We computed the lattice parameter a, density of states near the Fermi level and net spin moment per atom of 6 crystals of space group P2_13 at the PBE level in VASP, and the table gathers the values.

\begin{tabular}{lrrr}
\hline
crystal & a (Å) & DOS within 0.2 eV of the Fermi level (states/eV per atom) & net moment per atom (μB) \\
\hline
CrSi & 4.59 & 1.028 & 0.21 \\
MnSi & 4.52 & 0.613 & 0.49 \\
FeGe & 4.67 & 0.870 & 0.52 \\
MnGe & 4.76 & 0.459 & 1.00 \\
MnGa & 4.84 & 0.872 & 1.37 \\
MnPb & 5.57 & 0.952 & 1.79 \\
\hline
\end{tabular}

CrSi has the highest density of states near the Fermi level in the table, at 1.028 states/eV per atom, and MnGe has the lowest density of states near the Fermi level, at 0.459 states/eV per atom. Knowing the lattice parameter a of a crystal in this set says little about its density of states near the Fermi level.